The values of maximum zone-centre phonon frequency without LO shift, minimum direct gap and density shown here for 8 crystals that contain chlorine come from PBEsol calculations carried out in Quantum ESPRESSO. The mean atomic mass was worked out from the formula of each crystal, not from the calculations.

```
crystal    structure  max. phonon at Γ, no LO shift (cm⁻¹)  mean atomic mass (u)  minimum direct gap (eV)  density (g/cm³)
Li5PS4Cl2       Amm2                                540.88                 22.07                      2.7            2.029
K2NaCl3        P-3m1                                204.90                 34.59                      5.0            2.107
K2MgCl4       I4/mmm                                310.81                 34.90                      5.1            2.181
KCl        CsCl type                                117.39                 37.27                      5.2            2.393
Ba2NaClO6      Fm-3m                                641.03                 42.91                      0.9            5.514
CsGeCl3          R3m                                168.02                 62.38                      1.2            3.513
AgCl       CsCl type                                 77.69                 71.66                      2.3            6.444
CsCl       rock salt                                 97.60                 84.18                      5.0            3.420
```

Of all the entries, Ba2NaClO6 comes out with the highest maximum zone-centre phonon frequency without LO shift (641.03 cm⁻¹) and AgCl with the lowest maximum zone-centre phonon frequency without LO shift (77.69 cm⁻¹). Broadly speaking, crystals whose mean atomic mass is higher mostly have a lower maximum zone-centre phonon frequency without LO shift. Comparing Ba2NaClO6 and K2NaCl3 shows an exception. The mean atomic mass is higher for Ba2NaClO6 (42.91 u) than for K2NaCl3 (34.59 u). The maximum zone-centre phonon frequency without LO shift, however, is higher for Ba2NaClO6 (641.03 cm⁻¹) than for K2NaCl3 (204.90 cm⁻¹).